We calculated the density of states at the Fermi level and volume per atom of 14 crystals that contain carbon with PBEsol, using VASP 6.6.1. The results are summarized in the table.

```
crystal      structure  DOS at the Fermi level (states/eV per atom)  volume per atom (Å³)
VSiC2           P6_3mc                                        0.527                 10.87
Ti4Al2PC         P-3m1                                        0.575                 14.93
AlInC     half-Heusler                                        0.282                 16.13
CaZrC4             P-1                                        0.243                 12.69
TaNbVC3           P3m1                                        0.397                 10.27
TaMoC2            R-3m                                        0.431                 10.57
Al2CS             R-3m                                        0.026                 11.98
Sn3C5            P-43m                                        0.139                 12.79
V2CO              R-3m                                        0.514                  9.01
TaNbC2            R-3m                                        0.342                 10.99
Zr4Al2CO         P-3m1                                        0.437                 16.41
HfTiC2            Pmmn                                        0.146                 11.11
ErNbC2            R-3m                                        1.753                 12.45
TaVMoC3           P3m1                                        0.517                  9.99
```

The density of states at the Fermi level is highest for ErNbC2 and lowest for Al2CS, with values of 1.753 states/eV per atom and 0.026 states/eV per atom. Across these entries, the volume per atom and the density of states at the Fermi level vary without an evident pattern between them.